Calculations with PBEsol in GPAW were performed for 10 crystals that contain scandium, and the resulting transverse speed of sound, band gap and volume per atom are collected in the table below.

<table>
<tr><th>crystal</th><th>structure</th><th>transverse speed of sound (km/s)</th><th>band gap (eV)</th><th>volume per atom (Å³)</th></tr>
<tr><td>LuYSc2O6</td><td>R3</td><td>3.7</td><td>4.1</td><td>13.13</td></tr>
<tr><td>Sc2CS</td><td>P3m1</td><td>2.6</td><td>1.2</td><td>19.39</td></tr>
<tr><td>ScIn2N3</td><td>P-3m1</td><td>3.9</td><td>1.2</td><td>12.04</td></tr>
<tr><td>ScAlAs2</td><td>P4/mmm</td><td>3.0</td><td>0.0</td><td>19.29</td></tr>
<tr><td>YScTa2O8</td><td>P2</td><td>2.6</td><td>4.1</td><td>12.04</td></tr>
<tr><td>ScTi2B6</td><td>R-3m</td><td>7.7</td><td>0.0</td><td>8.83</td></tr>
<tr><td>ScCd</td><td>CsCl type</td><td>2.4</td><td>0.0</td><td>21.06</td></tr>
<tr><td>Sc2TiB6</td><td>R-3m</td><td>7.5</td><td>0.0</td><td>9.31</td></tr>
<tr><td>ScCuSn</td><td>half-Heusler</td><td>3.0</td><td>0.0</td><td>19.35</td></tr>
<tr><td>LuScIn2N4</td><td>P2/m</td><td>3.5</td><td>1.7</td><td>12.32</td></tr>
</table>

Crystals with a higher transverse speed of sound mostly have a smaller volume per atom. LuYSc2O6 and YScTa2O8 run against this tendency. Although LuYSc2O6 has the higher transverse speed of sound (3.7 km/s, compared with 2.6 km/s for YScTa2O8), its volume per atom of 13.13 Å³ is larger than the 12.04 Å³ of YScTa2O8. The lowest transverse speed of sound is obtained for ScCd, with 2.4 km/s, and the highest for ScTi2B6, with 7.7 km/s. Calculations of this kind do not show whether all of these crystals can be made, and some of them exist only on paper.